Calculations with PBEsol in SIESTA 5.4.2 were performed for 14 crystals of three elements, and the resulting mean nearest-neighbour distance and minimum direct gap are collected in the table below. The mean atomic mass is included for reference. It is obtained from the formula, not from the calculations.

| crystal | structure | mean nearest-neighbour distance (Å) | minimum direct gap (eV) | mean atomic mass (u) |
|---|---|---|---|---|
| SnPb3Te4 | P4/mmm | 3.21 | 0.33 | 156.3 |
| Cd5Te3Se2 | I-4m2 | 2.73 | 0.56 | 110.3 |
| BaSrH4 | P4/mmm | 2.58 | 0.81 | 38.2 |
| LiScS2 | R-3m | 2.57 | 2.37 | 29.0 |
| Ca2NCl | P-3m1 | 2.55 | 2.29 | 32.4 |
| Ga2AsP | Pmn2_1 | 2.39 | 1.03 | 61.3 |
| CsMgF3 | cubic perovskite | 2.27 | 6.74 | 42.8 |
| CaMgO2 | R-3m | 2.23 | 4.28 | 24.1 |
| MgCd2O3 | Imm2 | 2.06 | 0.50 | 49.5 |
| LiCoO2 | R-3m | 1.95 | 0.89 | 24.5 |
| LiGaO2 | P4/mmm | 1.92 | 0.82 | 27.2 |
| AlGaO3 | Cm | 1.83 | 3.19 | 28.9 |
| ZrSiO4 | P6_3mc | 1.69 | 5.41 | 30.6 |
| MgCO3 | R-3c | 1.46 | 5.49 | 16.9 |

SnPb3Te4 is found to have the largest mean nearest-neighbour distance in the table (3.21 Å), while MgCO3 has the smallest (1.46 Å). As a rule, the crystals with the larger mean nearest-neighbour distance are also those with the higher mean atomic mass. This does not hold for LiScS2 and MgCd2O3. The mean nearest-neighbour distance of LiScS2 is larger (2.57 Å against 2.06 Å), but its mean atomic mass is lower (29.0 u against 49.5 u).